This table collects our MACE-MPA-0 results for the density and mean nearest-neighbour distance of 17 crystals that contain protactinium. We run all calculations in MACE.

| crystal | structure | density (g/cm³) | mean nearest-neighbour distance (Å) |
|---|---|---|---|
| PaBa2LaO6 | Fm-3m | 6.6 | 2.4036 |
| PaBa2YO6 | Fm-3m | 6.6 | 2.3798 |
| PaBa2NdO6 | Fm-3m | 6.7 | 2.3993 |
| PaBa2SmO6 | Fm-3m | 6.9 | 2.3913 |
| PaS2 | fluorite | 7.1 | 2.8236 |
| Pa4S7O | P-43m | 7.4 | 2.7358 |
| PaBaO3 | cubic perovskite | 7.7 | 2.4266 |
| PaSO | half-Heusler | 8.4 | 2.6184 |
| Pa2SO3 | Pn-3m | 9.4 | 2.4922 |
| PaSb2 | P4/nmm | 9.6 | 3.1147 |
| Pa3Sb4 | I-43d | 10.4 | 3.1150 |
| PaO2 | fluorite | 10.6 | 2.3721 |
| PaC2 | I4/mmm | 10.7 | 1.6917 |
| PaN | wurtzite | 10.8 | 2.2222 |
| PaN | NiAs type | 13.1 | 2.4968 |
| PaN | rock salt | 13.4 | 2.4792 |
| PaPt3 | P6_3/mmc | 18.6 | 2.8670 |

For these crystals, the mean nearest-neighbour distance tells us little about the density: the two show no clear relation. Among the crystals that contain oxygen, 9 in all, the mean density is 7.8 g/cm³. For the rest it is 11.7 g/cm³. We find nearly the same mean nearest-neighbour distance for PaS2 and PaPt3, 2.8236 Å and 2.8670 Å, while their values of density, 7.1 g/cm³ and 18.6 g/cm³, differ clearly.